The table lists the density and volume per atom of 10 crystals that contain strontium, as calculated with r2SCAN in VASP. The values of mean atomic mass were obtained from the formula, not from the calculations.

```
crystal,structure,mean atomic mass (u),density (g/cm³),volume per atom (Å³)
SrCaTe2,R-3m,96,4.5,35.02
SrH2O2,Pnma,24,3.5,11.57
Sr2MgAl3,P6_3/mmc,47,3.1,25.12
SrTl2,P6_3/mmc,165,8.7,31.55
KSr2H6,Fm-3m,24,2.7,14.87
SrFeO3,cubic perovskite,38,5.9,10.72
SrO,P6_3/mmc,52,4.2,20.42
SrNbO3,cubic perovskite,46,5.8,13.16
SrVO3,cubic perovskite,37,5.3,11.67
SrCd,CsCl type,100,5.0,33.29
```

For SrCaTe2 a volume per atom of 35.02 Å³ was obtained, the largest in the set, and for SrFeO3 one of 10.72 Å³, the smallest. Crystals with a larger volume per atom tend to have a higher mean atomic mass as well. Against the trend, a larger volume per atom is found for KSr2H6 than for SrFeO3 (14.87 Å³ and 10.72 Å³), whereas the mean atomic mass of KSr2H6 is lower: 24 u, compared with 38 u. For the 5 entries that contain oxygen, the mean volume per atom comes to 13.51 Å³. The other entries give a mean of 27.97 Å³.